The values in this table are calculated outward shift of the neighbours and gap between filled and empty levels for 16 point defects in crystals that contain silicon, obtained with PBEsol as implemented in VASP.

```json
[
  {"crystal": "SiSn", "crystal structure": "Imm2", "defect": "Si vacancy (site 3 of 3), cell of 29 atoms", "mean outward shift of neighbours (Å)": -0.452, "gap between filled and empty levels (eV)": 0.000},
  {"crystal": "Si", "crystal structure": "R-3", "defect": "Si vacancy (site 1 of 2), cell of 31 atoms", "mean outward shift of neighbours (Å)": -0.401, "gap between filled and empty levels (eV)": 0.000},
  {"crystal": "TiSi2O6", "crystal structure": "C222", "defect": "O vacancy (next to 2 Si), cell of 35 atoms", "mean outward shift of neighbours (Å)": -0.309, "gap between filled and empty levels (eV)": 3.670},
  {"crystal": "Mg2SiSnN4", "crystal structure": "I-4", "defect": "Si-on-Sn antisite, cell of 32 atoms", "mean outward shift of neighbours (Å)": -0.270, "gap between filled and empty levels (eV)": 2.249},
  {"crystal": "Si2GeSn", "crystal structure": "Pmm2", "defect": "Si vacancy (next to 4 Ge), cell of 23 atoms", "mean outward shift of neighbours (Å)": -0.268, "gap between filled and empty levels (eV)": 0.000},
  {"crystal": "Al2SiO5", "crystal structure": "P-1", "defect": "O vacancy (site 3 of 10), cell of 31 atoms", "mean outward shift of neighbours (Å)": -0.206, "gap between filled and empty levels (eV)": 4.031},
  {"crystal": "Ge2SiN4", "crystal structure": "I-42d", "defect": "N vacancy, cell of 27 atoms", "mean outward shift of neighbours (Å)": -0.081, "gap between filled and empty levels (eV)": 0.000},
  {"crystal": "SiO2", "crystal structure": "P4_2/mnm", "defect": "O vacancy, cell of 23 atoms", "mean outward shift of neighbours (Å)": -0.051, "gap between filled and empty levels (eV)": 3.594},
  {"crystal": "Ru4Si3Ge", "crystal structure": "R3", "defect": "Ru-on-Ge antisite, cell of 32 atoms", "mean outward shift of neighbours (Å)": -0.029, "gap between filled and empty levels (eV)": 0.000},
  {"crystal": "Zr3SiO8", "crystal structure": "P-43m", "defect": "Zr vacancy, cell of 47 atoms", "mean outward shift of neighbours (Å)": 0.014, "gap between filled and empty levels (eV)": 0.100},
  {"crystal": "MgZnSi2N4", "crystal structure": "P2_1", "defect": "Mg-on-Zn antisite, cell of 32 atoms", "mean outward shift of neighbours (Å)": 0.023, "gap between filled and empty levels (eV)": 3.733},
  {"crystal": "Zn4SiGeO8", "crystal structure": "I-4", "defect": "Ge-on-Zn antisite, cell of 28 atoms", "mean outward shift of neighbours (Å)": 0.117, "gap between filled and empty levels (eV)": 1.353},
  {"crystal": "Si3Ge4Sn3", "crystal structure": "R3m", "defect": "Sn-on-Si antisite (next to 4 Sn), cell of 30 atoms", "mean outward shift of neighbours (Å)": 0.163, "gap between filled and empty levels (eV)": 0.000},
  {"crystal": "SiC", "crystal structure": "wurtzite", "defect": "Si vacancy, cell of 35 atoms", "mean outward shift of neighbours (Å)": 0.182, "gap between filled and empty levels (eV)": 0.000},
  {"crystal": "SiGeSn2O8", "crystal structure": "P2/m", "defect": "Sn-on-Si antisite, cell of 48 atoms", "mean outward shift of neighbours (Å)": 0.201, "gap between filled and empty levels (eV)": 1.549},
  {"crystal": "MgZnSiO4", "crystal structure": "Cm", "defect": "Si vacancy (site 2 of 2), cell of 27 atoms", "mean outward shift of neighbours (Å)": 0.354, "gap between filled and empty levels (eV)": 0.059}
]
```

The outward shift of the neighbours and the gap between filled and empty levels show no clear relation in this table. At nearly equal outward shift of the neighbours, -0.270 Å for the Si-on-Sn antisite in Mg2SiSnN4 and -0.268 Å for the Si vacancy in Si2GeSn, the two crystals differ clearly in gap between filled and empty levels, with 2.249 eV and 0.000 eV.